# Crystals of space group P-6m2 that contain nitrogen, calculated lattice parameter a and elastic constant C11

The table lists the lattice parameter a and elastic constant C11 of 12 crystals of space group P-6m2 that contain nitrogen, calculated with PBEsol in VASP.

```
crystal    a (Å)  C11 (GPa)
Nb4AlSiN2   3.01        292
YGaN2       3.75        190
TiMo2CN2    2.86        634
Nb2WCN2     2.93        591
NbMo2CN2    2.90        669
HfNbN2      3.02        566
MgZnNF      3.51        183
Mn3N        2.56        619
NbMoN2      2.89        607
HfTiN2      2.98        546
TaW2CN2     2.90        719
HfV5N6      2.81        597
```

Elastic constant C11 ranges from 183 GPa for MgZnNF to 719 GPa for TaW2CN2. Crystals with a larger lattice parameter a mostly have a lower elastic constant C11. The tendency fails for NbMo2CN2 and HfV5N6. Although NbMo2CN2 has the larger lattice parameter a (2.90 Å against 2.81 Å), its elastic constant C11 is higher (669 GPa against 597 GPa). Nearly equal lattice parameter a does not mean nearly equal elastic constant C11. For Nb4AlSiN2 and HfNbN2 the lattice parameter a is 3.01 Å and 3.02 Å, the elastic constant C11 292 GPa and 566 GPa.